## Crystals of space group P3m1 and their density and mean nearest-neighbour distance

We calculated the density and mean nearest-neighbour distance of 8 crystals of space group P3m1 with PET-MAD-S 1.6+D3(BJ), using UPET 0.3.1, and collected the results in the table. The mean atomic mass column needs no calculation of the crystal. The formula fixes it.

```json
[
  {"crystal": "CuInS2", "density (g/cm³)": 4.8, "mean atomic mass (u)": 60.6, "mean nearest-neighbour distance (Å)": 2.3378},
  {"crystal": "Mo2TeSeS2", "density (g/cm³)": 6.4, "mean atomic mass (u)": 77.1, "mean nearest-neighbour distance (Å)": 2.4839},
  {"crystal": "AlGaSbAs", "density (g/cm³)": 4.8, "mean atomic mass (u)": 73.3, "mean nearest-neighbour distance (Å)": 2.5018},
  {"crystal": "WMoTeSe3", "density (g/cm³)": 8.2, "mean atomic mass (u)": 107.4, "mean nearest-neighbour distance (Å)": 2.5628},
  {"crystal": "NaBiSe2", "density (g/cm³)": 5.0, "mean atomic mass (u)": 97.5, "mean nearest-neighbour distance (Å)": 2.7360},
  {"crystal": "AsTeI", "density (g/cm³)": 5.7, "mean atomic mass (u)": 109.8, "mean nearest-neighbour distance (Å)": 2.8773},
  {"crystal": "SbTeI", "density (g/cm³)": 5.8, "mean atomic mass (u)": 125.4, "mean nearest-neighbour distance (Å)": 3.0524},
  {"crystal": "BiTeI", "density (g/cm³)": 6.8, "mean atomic mass (u)": 154.5, "mean nearest-neighbour distance (Å)": 3.1164}
]
```

In most cases a crystal with a larger mean nearest-neighbour distance than another also has a higher mean atomic mass. Not every pair follows this. For AlGaSbAs and Mo2TeSeS2 the mean nearest-neighbour distance is 2.5018 Å and 2.4839 Å, and the mean atomic mass is 73.3 u and 77.1 u, so AlGaSbAs has the larger mean nearest-neighbour distance but the lower mean atomic mass. A series in which one element moves down its group shows the mean nearest-neighbour distance increasing at every step: AsTeI 2.8773 Å, SbTeI 3.0524 Å, BiTeI 3.1164 Å.